### Computed values for crystals of space group R-3: band gaps

For 8 crystals of space group R-3, the band gaps were calculated with PBEsol+SOC, using VASP, and are collected in the table below. The crystal structures were relaxed beforehand with HSE06. The mean atomic mass is not a result of the calculations. It follows directly from the chemical formula.

| crystal | band gap (eV) | mean atomic mass (u) |
|---|---|---|
| La2AlInO6 | 4.16 | 51.56 |
| MgSnO3 | 2.87 | 38.20 |
| ZnSnO3 | 1.55 | 46.42 |
| ZrNiO3 | 1.03 | 39.58 |
| La2InFeO6 | 0.35 | 54.45 |
| Ba2LaRuO6 | 0.15 | 61.06 |
| CoSnO3 | 0.00 | 45.13 |
| ZrCoO3 | 0.00 | 39.63 |

The mean atomic mass does not rise or fall with the band gap in any consistent manner here. These results do not tell us whether each crystal can actually be made. Some of them are known only from calculations.